Crystals that contain oxygen: Young's modulus, longitudinal speed of sound, density and band gap

Here are 7 crystals that contain oxygen. Their Young's modulus, longitudinal speed of sound, density and band gap were calculated with LDA in Quantum ESPRESSO.

<table>
<tr><th>crystal</th><th>structure</th><th>Young's modulus (GPa)</th><th>longitudinal speed of sound (km/s)</th><th>density (g/cm³)</th><th>band gap (eV)</th></tr>
<tr><td>GaBiO3</td><td>R3c</td><td>153.7</td><td>4.832</td><td>9.4</td><td>3.011</td></tr>
<tr><td>WO3</td><td>ReO3 type</td><td>345.4</td><td>7.897</td><td>7.1</td><td>0.556</td></tr>
<tr><td>WO3</td><td>P6/mmm</td><td>297.5</td><td>7.382</td><td>6.5</td><td>0.593</td></tr>
<tr><td>Zn4TeO7</td><td>F-43m</td><td>86.2</td><td>6.039</td><td>5.3</td><td>0.000</td></tr>
<tr><td>Ca2SiGeO6</td><td>Fm-3m</td><td>372.3</td><td>9.427</td><td>4.9</td><td>2.473</td></tr>
<tr><td>SrO</td><td>rock salt</td><td>160.1</td><td>6.000</td><td>5.3</td><td>3.129</td></tr>
<tr><td>Ba3CdO4</td><td>Pm-3m</td><td>103.2</td><td>4.690</td><td>6.5</td><td>0.000</td></tr>
</table>

The Young's modulus ranges from 86.2 GPa for Zn4TeO7 to 372.3 GPa for Ca2SiGeO6. Crystals with a higher Young's modulus mostly have a higher longitudinal speed of sound too. An exception: GaBiO3 has a higher Young's modulus than Zn4TeO7 (153.7 GPa, 86.2 GPa), and still its longitudinal speed of sound is lower (4.832 km/s, 6.039 km/s). Band gaps calculated with LDA are usually smaller than measured ones.